Calculations with HSE06@PBE in GPAW gave the minimum direct gap, electron affinity and ionisation energy of 7 films with (010) faces, which are listed here. The crystal structures had been relaxed beforehand with r2SCAN.

| crystal | crystal structure | film | minimum direct gap (eV) | electron affinity (eV) | ionisation energy (eV) |
|---|---|---|---|---|---|
| Cd3Te2Se(010) | Imm2 | 20.2 Å | 1.53 | 4.20 | 5.7 |
| SiGe(010) | Cm | 3.9 Å, H-capped | 2.80 | 2.59 | 5.4 |
| AlGaS3(010) | Cc | 12.8 Å | 3.21 | 3.95 | 7.2 |
| MgCd2C3N6(010) | C2/m | 15.5 Å | 3.50 | 2.32 | 5.7 |
| MgZn2O3(010) | Imm2 | 9.7 Å | 3.55 | 4.09 | 7.6 |
| NaHO(010) | P2_1/m | 5.1 Å | 4.09 | 1.55 | 5.6 |
| SiO2(010) | Cc | 4.4 Å | 7.40 | 2.27 | 9.7 |

As a rule, though with exceptions, the crystals with a larger minimum direct gap have a smaller electron affinity. The tendency does not hold for MgZn2O3(010) and SiGe(010). Although MgZn2O3(010) has the larger minimum direct gap, 3.55 eV compared with 2.80 eV, its electron affinity of 4.09 eV is larger than the 2.59 eV of SiGe(010). MgCd2C3N6(010) and MgZn2O3(010) match closely in minimum direct gap (3.50 eV, 3.55 eV) but not in electron affinity (2.32 eV, 4.09 eV).